The table collects the calculated formation energy, Young's modulus, Poisson's ratio and elastic constant C11 of 12 crystals that contain oxygen, obtained with PBE as implemented in the unnamed code.

```
crystal,structure,formation energy (eV/atom),Young's modulus (GPa),Poisson's ratio,C11 (GPa)
SnO2,P3_221,-1.31,17.62,0.3122,20.0
ZnCdO2,P-4m2,-1.18,74.80,0.3854,158.1
MgZnO2,P3m1,-2.02,118.89,0.3364,188.9
MgAlInO4,R3m,-2.37,173.70,0.3131,240.2
Sr2ScVO6,I4/m,-2.95,134.81,0.3525,257.7
Be3PbO4,P-62c,-2.23,170.92,0.2938,258.3
LiSn2BiO6,P4/mmm,-1.34,175.03,0.3009,266.1
HfTiAlCuO6,R3,-2.59,168.27,0.3352,305.7
SrRuO3,cubic perovskite,-1.75,211.23,0.2851,310.5
LaAlO3,cubic perovskite,-3.27,315.15,0.2262,326.8
LaAl3O6,R3,-2.99,245.45,0.2727,352.1
LuNbSi2O8,I-4m2,-2.86,244.18,0.2929,362.7
```

- The Poisson's ratio is highest for ZnCdO2 (0.3854) and lowest for LaAlO3 (0.2262).
- In most cases, the Young's modulus is lower where the Poisson's ratio is higher.
- Counter to the trend, Sr2ScVO6 shows a Young's modulus of 134.81 GPa, which is higher than the 17.62 GPa found for SnO2, even though Sr2ScVO6 has the higher Poisson's ratio (0.3525 against 0.3122).
- For SnO2 and MgAlInO4, the Poisson's ratio is almost identical (0.3122 against 0.3131), whereas the Young's modulus differs clearly (17.62 GPa against 173.70 GPa).